Computed formation energy and shear modulus of crystals of space group P2_1

The table lists the formation energy and shear modulus of 7 crystals of space group P2_1, calculated with PET-OMat-S in UPET. The mean atomic mass is determined by the formula and is independent of the calculations.

```
crystal    formation energy (eV/atom)  shear modulus (GPa)  mean atomic mass (u)
FeMoGe2                       -0.0512                73.44                  74.3
ZrTiSiGe                      -0.7575                74.57                  60.0
Pd2Sb2PCl                     -0.3661                19.78                  87.1
FeCoSiGe                      -0.3219                93.86                  53.9
Pd2Sb2PI                      -0.2182                24.86                 102.4
GaFe2P                        -0.2846                85.13                  53.1
Pd2Sb2PBr                     -0.2971                24.09                  94.5
```

The shear modulus ranges from 19.78 GPa for Pd2Sb2PCl to 93.86 GPa for FeCoSiGe. In most pairs of crystals, the one whose shear modulus is higher has the lower mean atomic mass. Pd2Sb2PI has a higher shear modulus than Pd2Sb2PCl (24.86 GPa against 19.78 GPa), yet its mean atomic mass is higher, at 102.4 u against 87.1 u. Calculations of this kind do not establish whether all of these crystals can be synthesized, and some of them exist only as theoretical structures.